## The effective electron mass, effective hole mass and band gap of crystals of four elements

The following table summarises calculated effective electron mass, effective hole mass and band gap for 19 crystals of four elements, obtained with r2SCAN in GPAW 26.7.0. All structures entering these calculations had previously been relaxed with PBEsol. Of the quantities in the table, the mean atomic mass is the one that follows from the formula rather than from a calculation.

| crystal | electron mass (mₑ) | mean atomic mass (u) | hole mass (mₑ) | band gap (eV) |
|---|---|---|---|---|
| CaZnC2O6 (R-3) | 1.0 | 23 | 2.26 | 4.766 |
| CaCdC2O6 (R-3) | 0.8 | 27 | 2.01 | 4.283 |
| ZnAl4CdO8 (F-43m) | 0.3 | 30 | 0.94 | 3.881 |
| ScAl2InO6 (P-3m1) | 0.5 | 31 | 1.61 | 3.628 |
| Li4Zn4AsP3 (P-43m) | 0.3 | 38 | 0.23 | 1.295 |
| ZnCu2SiS4 (I-4) | 0.2 | 44 | 1.02 | 2.095 |
| BaTi2SnO6 (Imm2) | 0.9 | 45 | 0.86 | 1.669 |
| KLaZr2O6 (Amm2) | 0.7 | 46 | 1.42 | 3.809 |
| MgZnCd2O4 (P3m1) | 0.2 | 47 | 0.59 | 0.484 |
| Al4Ga2SbAs5 (P3m1) | 0.1 | 62 | 0.27 | 0.316 |
| ZrTiPb2O6 (R3m) | 1.3 | 65 | 0.62 | 2.951 |
| TiSnPb2O6 (Fm-3m) | 0.3 | 68 | 0.56 | 3.081 |
| Ga2AgAuS4 (P222_1) | 0.1 | 72 | 0.40 | 0.883 |
| HfTiPb2O6 (R3m) | 1.2 | 74 | 0.61 | 2.914 |
| Ba2WPbO6 (I4/m) | 0.7 | 76 | 0.41 | 2.239 |
| RbBa2PCl2 (P-6m2) | 0.4 | 77 | 3.87 | 1.580 |
| AlInHgSe4 (I-4) | 0.2 | 94 | 0.30 | 1.423 |
| ZnCd3Te2Se2 (Pm) | 0.1 | 102 | 0.26 | 0.912 |
| Cd3HgTe2Se2 (Pm) | 0.1 | 119 | 0.15 | 0.392 |

Sorting the crystals by effective hole mass reveals a general tendency for the band gap to be larger where the effective hole mass is larger. Comparing RbBa2PCl2 with ZnAl4CdO8 shows a departure from the tendency: RbBa2PCl2 has the larger effective hole mass (3.87 mₑ versus 0.94 mₑ) but the smaller band gap (1.580 eV versus 3.881 eV).

These calculations do not settle whether every crystal listed can be made, and some of them have so far existed only on paper.